The rows hold 10 crystals that contain sulfur. Their band gap and maximum zone-centre phonon frequency without LO shift are calculated values, obtained with PBE in VASP. Unlike the other values, mean atomic mass is taken directly from the formula.

| crystal | band gap (eV) | mean atomic mass (u) | max. phonon at Γ, no LO shift (cm⁻¹) |
|---|---|---|---|
| CsLiS (P6_3/mmc) | 2.28 | 57.30 | 321.1 |
| Rb4SnS4 (P-43m) | 1.93 | 65.42 | 309.8 |
| YPS4 (I-4) | 1.81 | 41.35 | 523.4 |
| BaPbSeS (R3m) | 1.69 | 113.89 | 188.6 |
| Ag3SbS3 (R3c) | 0.94 | 77.36 | 325.6 |
| LiNbS2 (P6_3/mmc) | 0.70 | 40.99 | 443.8 |
| BeAl2P2S (P-6m2) | 0.46 | 26.16 | 877.6 |
| Pb4SeS3 (Cmmm) | 0.41 | 125.49 | 210.2 |
| Hg3Te2S (I-4m2) | 0.00 | 148.17 | 195.2 |
| CuS (P4_2/mmc) | 0.00 | 47.80 | 330.2 |

The maximum zone-centre phonon frequency without LO shift of BeAl2P2S is the highest here, at 877.6 cm⁻¹. That of BaPbSeS is the lowest, at 188.6 cm⁻¹. Sort the rows by mean atomic mass, and the maximum zone-centre phonon frequency without LO shift mostly falls. YPS4 and LiNbS2 go against this. YPS4 has the higher mean atomic mass (41.35 u against 40.99 u) but the higher maximum zone-centre phonon frequency without LO shift (523.4 cm⁻¹ against 443.8 cm⁻¹).